# Crystals that contain oxygen and their effective hole mass and band gap

Listed here are 13 crystals that contain oxygen with their effective hole mass and band gap, calculated with PBE+U in SIESTA.

```
crystal     structure  hole mass (mₑ)  band gap (eV)
BaSrSnPbO6       P3m1            2.34            1.4
NbVO5          Pmn2_1            2.28            1.8
TaNb2VO10          Pm            2.18            1.7
TiO2         P4_2/mnm            2.03            2.1
Li2NbVO6          R-3            1.97            1.5
HfSi2SnO8        Immm            1.65            1.9
TiSi2SnO8        Immm            1.62            2.0
BaSrZrTiO6       Pmmm            1.26            2.5
Nb2Pb3O8           C2            1.15            2.9
TaNbH2O6           R3            1.04            2.3
Ti2SnPb3O9       Cmm2            0.62            2.1
HfTiPb2O6        Amm2            0.56            2.4
HfTiPb2O6        P4mm            0.55            2.5
```

The band gap tends to be smaller in crystals whose effective hole mass is larger. Compare BaSrZrTiO6 and Ti2SnPb3O9. The effective hole mass is 1.26 mₑ for BaSrZrTiO6 and 0.62 mₑ for Ti2SnPb3O9. The band gap of BaSrZrTiO6, 2.5 eV, is nevertheless larger than that of Ti2SnPb3O9, 2.1 eV. Nb2Pb3O8 and HfTiPb2O6 (Amm2) likewise depart from the trend. Of the two, Nb2Pb3O8 has the larger effective hole mass (1.15 mₑ and 0.56 mₑ). The band gap of Nb2Pb3O8 (2.9 eV) is nonetheless larger than that of HfTiPb2O6 (Amm2) (2.4 eV).

These calculations do not show whether all of these crystals can be made. Some exist only on paper.